Calculated maximum zone-centre phonon frequency without LO shift, density and volume per atom of crystals of space group Pmn2_1

The table below gives maximum zone-centre phonon frequency without LO shift, density and volume per atom for 10 crystals of space group Pmn2_1. All values were obtained from PET-OMat-S calculations carried out in UPET 0.3.1.

| crystal | max. phonon at Γ, no LO shift (cm⁻¹) | density (g/cm³) | volume per atom (Å³) |
|---|---|---|---|
| MgGeB2C | 1144.93 | 3.404 | 12.740 |
| HfWO5 | 920.89 | 7.190 | 14.594 |
| ZrGeO4 | 759.58 | 5.520 | 11.423 |
| CoNiB2 | 722.77 | 7.332 | 7.885 |
| CoAgSi2 | 429.97 | 6.095 | 15.186 |
| Mn2CoAuP2 | 413.98 | 8.856 | 13.366 |
| ZrRuSi2 | 393.93 | 6.728 | 15.330 |
| ZrTiGe2 | 270.63 | 6.679 | 17.673 |
| GaNi2Sb | 233.84 | 8.318 | 15.414 |
| ZnGa4Au | 185.90 | 8.138 | 18.406 |

The volume per atom ranges from 7.885 Å³ for CoNiB2 to 18.406 Å³ for ZnGa4Au. Crystals with a larger volume per atom tend to have a lower maximum zone-centre phonon frequency without LO shift, although the trend is not strict. Compared with CoNiB2, MgGeB2C has a larger volume per atom (12.740 Å³ versus 7.885 Å³) but a maximum zone-centre phonon frequency without LO shift that is higher (1144.93 cm⁻¹ versus 722.77 cm⁻¹), contrary to the general tendency. Averaged over the 3 crystals that contain cobalt, the volume per atom is 12.146 Å³. For the remaining crystals, the average is 15.083 Å³.